Computed band gaps: crystals that contain sulfur

For 14 crystals that contain sulfur, the band gaps were calculated with WC. The calculations were run in FLEUR, and the results are collected in the table. The crystal structures had been relaxed with PBE before these calculations. The mean atomic mass is not a calculated result but follows from the formula.

```
crystal            mean atomic mass (u)  band gap (eV)
Na2LiBi3S6 (P2/m)                  72.7            0.0
Nb2BiSbS4 (P-3m1)                  80.6            0.0
ZrS (P4/nmm)                       61.6            0.0
Cd4Se3S (Pm-3m)                    89.8            0.0
Zn3SnS4 (P4/mmm)                   55.4            0.0
SnPbTeS (R3m)                     121.4            0.2
Pb2SeS (P4/mmm)                   131.4            0.3
GePb2SeS2 (P3m1)                  105.0            0.4
Cd2SeS (P3m1)                      84.0            0.5
HfAg4S4 (I-42m)                    82.0            0.9
Lu2CdS4 (spinel)                   84.4            1.0
AlInCu2S4 (P-3m1)                  49.6            1.1
AlAuS2 (P6_3/mmc)                  72.0            1.5
ZnS (zinc blende)                  48.7            1.8
```

When the mean atomic mass and the band gap are compared across the table, no consistent relation is found. Nb2BiSbS4 and HfAg4S4 are almost alike in mean atomic mass (80.6 u, 82.0 u) but clearly apart in band gap (0.0 eV, 0.9 eV).